### Crystals that contain lanthanum compared by volume per atom and formation energy

The table below lists the volume per atom and formation energy of 10 crystals that contain lanthanum, all calculated with PBE in SIESTA 5.4.2.

```
crystal	volume per atom (Å³)	formation energy (eV/atom)
LaInTeS (R3m)	33.364	-1.326
La2O3 (P-3m1)	16.750	-3.488
La2MgIn9 (P-3m1)	27.364	-0.306
LaFePtSi2 (I-4m2)	17.350	-0.793
La2SnPbO6 (R-3)	16.868	-2.380
La4Sc3InO12 (P-1)	13.829	-3.425
LaScSi2Ge2 (P2)	21.301	-0.436
CaLa2SnO6 (R-3)	15.065	-2.858
Ba2LaNbS6 (C2/m)	27.360	-1.870
LaGaO3 (cubic perovskite)	12.139	-2.652
```

The volume per atom and the formation energy tend to rise together: a larger volume per atom mostly goes with a higher formation energy. The trend does not hold for La2O3 and LaGaO3. Although the volume per atom of La2O3 is larger (16.750 Å³ against 12.139 Å³), its formation energy of −3.488 eV/atom is lower than the −2.652 eV/atom of LaGaO3. Compare also LaInTeS with LaScSi2Ge2. Of the two, LaInTeS has the larger volume per atom, 33.364 Å³ as opposed to 21.301 Å³, and yet the lower formation energy, −1.326 eV/atom as opposed to −0.436 eV/atom.